## Calculated density and mean nearest-neighbour distance, crystals of space group R3m

We calculate density and mean nearest-neighbour distance for 11 crystals of space group R3m with PBEsol+D3(BJ), running VASP, and list the results below.

```
crystal,density (g/cm³),mean nearest-neighbour distance (Å)
Hg2TeSe,8.220,2.67
BiSbTe3,7.678,3.03
In2TeSe,6.007,2.72
AlAgSe2,5.089,2.40
AlInSbAs,5.052,2.60
AlCuSe2,4.952,2.34
Zn2In2S5,4.594,2.36
AlInAsP,4.392,2.45
MgZnO2,4.347,1.96
Al2TeSe,4.140,2.53
NaHS,1.998,1.74
```

The mean nearest-neighbour distance and the density tend to rise together here: a larger mean nearest-neighbour distance usually comes with a higher density. Compare Al2TeSe with AlCuSe2: the mean nearest-neighbour distance of Al2TeSe is larger (2.53 Å against 2.34 Å), and still its density is lower, at 4.140 g/cm³ against 4.952 g/cm³. Among these crystals, BiSbTe3 shows the largest mean nearest-neighbour distance (3.03 Å), while NaHS shows the smallest (1.74 Å).